**Calculated Drude plasma energy, product of resistivity and mean free path and mean nearest-neighbour distance of elemental crystals**

The table lists 9 elemental crystals with their Drude plasma energy, product of resistivity and mean free path and mean nearest-neighbour distance. All values come from PBE+rVV10L calculations run in VASP 6.6.1.

| crystal | structure | Drude plasma energy (eV) | resistivity × mean free path (×10⁻¹⁶ Ω m²) | mean nearest-neighbour distance (Å) |
|---|---|---|---|---|
| Mg | hcp | 7.71 | 9.59 | 3.168 |
| Mo | bcc | 8.59 | 6.07 | 2.730 |
| Ru | hcp | 8.74 | 4.63 | 2.645 |
| Y | hcp | 3.99 | 10.31 | 3.520 |
| Os | hcp | 8.38 | 5.59 | 2.689 |
| Re | hcp | 7.53 | 5.99 | 2.750 |
| Nb | bcc | 9.18 | 3.93 | 2.870 |
| Ag | hcp | 8.99 | 8.47 | 2.909 |
| W | bcc | 7.47 | 8.39 | 2.752 |

In the table, Y has the largest mean nearest-neighbour distance. That value is 3.520 Å. At the other end sits Ru, with 2.645 Å. The product of resistivity and mean free path and the mean nearest-neighbour distance tend to move together. A larger product of resistivity and mean free path usually comes with a larger mean nearest-neighbour distance. There can be exceptions. Mo and Nb break the pattern. The product of resistivity and mean free path of Mo is larger: 6.07 ×10⁻¹⁶ Ω m² against 3.93 ×10⁻¹⁶ Ω m². But its mean nearest-neighbour distance is smaller: 2.730 Å against 2.870 Å.